## Minimum direct gap and effective electron mass for a set of crystals that contain boron

The values of minimum direct gap and effective electron mass in this table are calculated, not measured. They come from PBEsol runs in SIESTA for 14 crystals that contain boron. Before these calculations, each structure had been relaxed with r2SCAN.

```
crystal           minimum direct gap (eV)  electron mass (mₑ)
Al2BN3 (P6_3mc)                     4.740                 0.5
NaMgBO3 (C2/c)                      3.813                 0.5
Al3BN4 (Cm)                         3.511                 0.5
K2GaBO4 (F-43m)                     3.405                 0.4
NaZnBO3 (C2/c)                      3.068                 0.5
K2ScBO4 (F-43m)                     2.895                 0.5
AlGa3B2N6 (Cm)                      2.883                 0.4
HgPb2B2O6 (R-3m)                    1.764                 0.4
Sr2HgB2O6 (R-3m)                    1.564                 0.4
Ca2HgB2O6 (R-3m)                    1.353                 0.4
Sc2In2BN5 (R3m)                     1.333                 0.3
B3AsP2 (I-4m2)                      1.030                 0.3
B5Sb3As2 (Imm2)                     0.827                 0.3
Ga3B2P5 (R3m)                       0.705                 0.4
```

Where the minimum direct gap is larger, the effective electron mass is mostly larger too. Compare Sc2In2BN5 with Ga3B2P5. The minimum direct gap of Sc2In2BN5 is larger, at 1.333 eV versus 0.705 eV. Its effective electron mass, at 0.3 mₑ versus 0.4 mₑ, is smaller all the same. The mean minimum direct gap is 3.711 eV for the 3 crystals that contain aluminium. It is 1.978 eV for the remaining ones.